Crystals that contain arsenic compared by band gaps

Listed are 13 crystals that contain arsenic together with their band gaps. The values were calculated in VASP 6.6.1 with mBJ. The calculations start from structures that had already been relaxed at the PBEsol level. The mean atomic mass is included for reference. It is derived from the composition, not calculated.

| crystal | band gap (eV) | mean atomic mass (u) |
|---|---|---|
| MgCdSn2As4 (I-4) | 0.8 | 84.2 |
| AlGaIn2As4 (R3m) | 0.8 | 78.3 |
| Ga3AlAs4 (P-43m) | 1.7 | 67.0 |
| SrZn2As2 (P-3m1) | 1.2 | 73.6 |
| K4AgAuSbAs (Cm) | 1.8 | 82.2 |
| Al2GaAsP2 (I-4m2) | 2.3 | 43.4 |
| In4SbAs2P (P-42m) | 0.5 | 95.2 |
| GaInAs2 (R3m) | 0.6 | 83.6 |
| AlBSbAs (R3m) | 1.2 | 58.6 |
| AlGa3AsP3 (R3m) | 2.2 | 50.5 |
| ZnSnAsP (I2_12_12_1) | 1.2 | 72.5 |
| Al3SbAsP (P3m1) | 1.1 | 51.4 |
| ScAsO4 (I4_1/amd) | 5.2 | 30.6 |

Of all entries, the band gap is largest for ScAsO4 and smallest for In4SbAs2P, the values being 5.2 eV and 0.5 eV respectively. The band gap and the mean atomic mass tend to move in opposite directions: where the band gap is larger, the mean atomic mass is mostly lower.

The tendency does not hold for K4AgAuSbAs and Al3SbAsP. With a band gap of 1.8 eV, K4AgAuSbAs exceeds Al3SbAsP (1.1 eV) in this respect, but its mean atomic mass of 82.2 u is higher than that of Al3SbAsP, which is 51.4 u. The 3 crystals that contain indium have a mean band gap of 0.6 eV, against 1.9 eV for the remaining entries.